# Elastic constant C33, elastic constant C13 and shear modulus for a set of crystals of space group P-3m1

For 13 crystals of space group P-3m1 I computed the elastic constant C33, elastic constant C13 and shear modulus with PET-MAD-S 1.6 in UPET, and the results are collected in the table below.

| crystal | C33 (GPa) | C13 (GPa) | shear modulus (GPa) |
|---|---|---|---|
| Rb4NbGaF12 | 24.5 | 9.53 | 11.1 |
| Cs2NaI3 | 21.6 | 9.79 | 4.8 |
| KInBr2 | 30.6 | 13.26 | 7.4 |
| Ag3Bi2PSe6 | 77.3 | 47.53 | 21.6 |
| BaCa2F6 | 124.3 | 53.26 | 29.1 |
| Al5Cu | 153.7 | 61.84 | 26.0 |
| Nb4CN3 | 637.1 | 87.26 | 186.6 |
| TaNbN2 | 602.4 | 91.56 | 183.9 |
| Sc2GaN3 | 430.5 | 100.26 | 122.3 |
| NbMo2 | 246.5 | 122.77 | 75.6 |
| V3WP4 | 380.5 | 143.61 | 129.2 |
| Zr2HfN3 | 338.6 | 147.80 | 131.2 |
| HfTa2C3 | 362.8 | 175.39 | 147.9 |

Of all the entries, HfTa2C3 shows the highest elastic constant C13 (175.39 GPa) and Rb4NbGaF12 the lowest (9.53 GPa). As a rough rule in this table, the elastic constant C13 is higher for crystals whose shear modulus is higher, although not every pair follows it. One pair that goes against the trend is Nb4CN3 and V3WP4. The shear modulus is 186.6 GPa for Nb4CN3 and 129.2 GPa for V3WP4, while the elastic constant C13 is 87.26 GPa and 143.61 GPa, so the elastic constant C13 of Nb4CN3 is lower despite its higher shear modulus.